### Poisson's ratio and density computed for a set of crystals of space group I-4

The table lists 11 crystals of space group I-4 with their Poisson's ratio and density. We calculated these values with PBEsol, using VASP.

| crystal | Poisson's ratio | density (g/cm³) |
|---|---|---|
| Mg2HfSiAs4 | 0.387 | 4.5 |
| NaAl2AgSe4 | 0.379 | 4.1 |
| ZnAlCdAgS4 | 0.354 | 4.3 |
| GaAgHg2Te4 | 0.345 | 7.0 |
| Al2CuAgTe4 | 0.326 | 5.4 |
| Mg2SiSnAs4 | 0.313 | 4.0 |
| HfSi4C5 | 0.278 | 5.2 |
| AlGaIn2Sb4 | 0.277 | 5.3 |
| ZnAlGaSiAs4 | 0.257 | 4.6 |
| AlGa4As5 | 0.248 | 5.0 |
| BPSe4 | 0.225 | 4.4 |

The density spans from 4.0 g/cm³ for Mg2SiSnAs4 to 7.0 g/cm³ for GaAgHg2Te4. The table gives no clear link between the density and the Poisson's ratio.